We used MACE with MACE-MPA-0 to calculate the substitution energy and change in volume per atom of 10 germanium-doped crystals. The table shows the values.

| crystal | crystal structure | defect | substitution energy (eV) | change in volume (%) |
|---|---|---|---|---|
| BaTiO3 | R3m | Ge-doped, cell of 35 atoms | 8.5 | 7.3 |
| Na3BN2 | P2_1/c | Ge-doped, cell of 24 atoms | 3.3 | 8.1 |
| BP | I-4m2 | Ge-doped, +1.5% biaxial strain in the (001) plane, cell of 32 atoms | 2.0 | 2.4 |
| BaLiP | P-62m | Ge-doped, cell of 27 atoms | 1.3 | 1.6 |
| SiPbC2 | P-4m2 | Ge-doped, cell of 32 atoms | 1.2 | 0.6 |
| Sr2ZnSb2 | Ibam | Ge-doped, cell of 30 atoms | 1.1 | -1.0 |
| AlGaAsP | R3m | Ge-doped, cell of 28 atoms | 1.1 | -0.3 |
| Ga2SbAs | Pmm2 | Ge-doped, cell of 24 atoms | 0.7 | 0.1 |
| MgCu2SiSe4 | Pmn2_1 | Ge-doped, cell of 32 atoms | 0.4 | 0.9 |
| Li6PtPb2 | P-62m | Ge-doped, cell of 27 atoms | -0.2 | -3.2 |

Of all entries, Ge-doped BaTiO3 has the highest substitution energy (8.5 eV). Ge-doped Li6PtPb2 has the lowest (-0.2 eV). Crystals with a higher substitution energy mostly have a larger change in volume per atom as well. Compare Ge-doped Sr2ZnSb2 and Ge-doped MgCu2SiSe4. The substitution energy is 1.1 eV for Ge-doped Sr2ZnSb2 and 0.4 eV for Ge-doped MgCu2SiSe4. The change in volume per atom of Ge-doped Sr2ZnSb2, -1.0 %, is nevertheless smaller than that of Ge-doped MgCu2SiSe4, 0.9 %.